# Density and volume per atom for a set of crystals that contain chlorine

For 11 crystals that contain chlorine, density and volume per atom were computed at the PBE level using VASP 6.6.1 and are summarized in the table. Mean atomic masses are derived from the formulae and do not result from the calculations.

```
crystal                     density (g/cm³)  volume per atom (Å³)  mean atomic mass (u)
Hf2Cl (I4/mmm)                         10.1                 21.44                130.81
Hf4Cl3 (Im-3m)                         10.0                 19.47                117.19
Pt2B2Cl (P4mm)                          7.2                 20.63                 89.45
SnCl (I-4m2)                            4.5                 28.29                 77.08
CaPtCl6 (Fm-3m)                         2.8                 32.76                 55.98
RbCrCl3 (cubic perovskite)              2.0                 40.89                 48.76
Ti2Cl (cubic Laves)                     3.7                 19.53                 43.73
Ti2Cl (P4/mmm)                          4.4                 16.68                 43.73
Ca2Cl (R-3m)                            1.7                 36.72                 38.54
MgFeCl2 (R-3m)                          3.6                 17.49                 37.76
SiCl5 (P6/mmm)                          1.9                 29.24                 34.22
```

The data show a general trend of density rising with mean atomic mass. For CaPtCl6 and Ti2Cl (P4/mmm) the trend does not hold: CaPtCl6 has the higher mean atomic mass (55.98 u, 43.73 u for Ti2Cl (P4/mmm)), and its density of 2.8 g/cm³ is lower than the 4.4 g/cm³ of Ti2Cl (P4/mmm). Density is the mean atomic mass divided by the volume per atom. For CaPtCl6 the volume per atom is 32.76 Å³, against 16.68 Å³ for Ti2Cl (P4/mmm), which makes CaPtCl6 less dense despite its heavier atoms. The densities reported here are likely slightly low, since PBE usually gives volumes slightly above measured ones.